Calculated formation energy and density of states near the Fermi level of crystals of space group P4/nmm

The table gives formation energy and density of states near the Fermi level for 8 crystals of space group P4/nmm, calculated with PBE in SIESTA. Mean atomic mass is not a calculated result. It follows from the formula.

| crystal | mean atomic mass (u) | formation energy (eV/atom) | DOS within 0.2 eV of the Fermi level (states/eV per atom) |
|---|---|---|---|
| TaVN | 82 | -0.9934 | 0.5 |
| TiTaN | 81 | -0.9060 | 1.0 |
| ScCuP2 | 43 | -0.8197 | 0.2 |
| KMnP | 42 | -0.4562 | 0.7 |
| LiCoAs | 47 | -0.4294 | 0.8 |
| NaAlSi | 26 | -0.1114 | 0.1 |
| MgAlSi | 26 | -0.0211 | 0.4 |
| TaCu | 122 | 0.1540 | 0.9 |

Crystals with a higher density of states near the Fermi level mostly have a higher mean atomic mass as well. LiCoAs goes against this. Its density of states near the Fermi level is higher than that of TaVN (0.8 states/eV per atom against 0.5 states/eV per atom), yet its mean atomic mass is lower (47 u against 82 u). Among the crystals, the 3 that contain tantalum average 0.8 states/eV per atom in density of states near the Fermi level. The others average 0.4 states/eV per atom.